Values of shear modulus and elastic constant C13 for crystals of space group R-3m

This table covers 16 crystals of space group R-3m. For each it gives shear modulus and elastic constant C13, as calculated with MACE-MPA-0 using MACE.

| crystal | shear modulus (GPa) | C13 (GPa) |
|---|---|---|
| GePb4 | 6 | 25 |
| LiSbTe2 | 17 | 16 |
| Li4HgP2 | 19 | 12 |
| ZrSnH4 | 45 | 38 |
| Ce2AsP | 46 | 44 |
| Al2CuB6 | 51 | 91 |
| TiNiSi4 | 64 | 60 |
| Zn2Ga3InO8 | 69 | 97 |
| NbMo | 73 | 142 |
| TiMo3 | 85 | 199 |
| Hf2FePt3 | 87 | 139 |
| GaIn4N5 | 88 | 100 |
| FeCo2Ni4 | 92 | 111 |
| Hf3Cr2N5 | 101 | 160 |
| Zr6NbN7 | 118 | 195 |
| Hf4NbN5 | 123 | 216 |

Of these crystals, Hf4NbN5 has the highest elastic constant C13, at 216 GPa. Li4HgP2 has the lowest elastic constant C13, at 12 GPa. In general, the higher the shear modulus, the higher the elastic constant C13. An exception is GaIn4N5. It has a higher shear modulus than NbMo (88 GPa and 73 GPa), yet a lower elastic constant C13 (100 GPa and 142 GPa). FeCo2Ni4 and TiMo3 likewise do not follow the tendency. With 92 GPa, the shear modulus of FeCo2Ni4 is higher than the 85 GPa of TiMo3. Its elastic constant C13 of 111 GPa is nonetheless lower than 199 GPa. Crystals that contain niobium, 3 of them, have a mean elastic constant C13 of 184 GPa. The remaining ones have a mean of 84 GPa.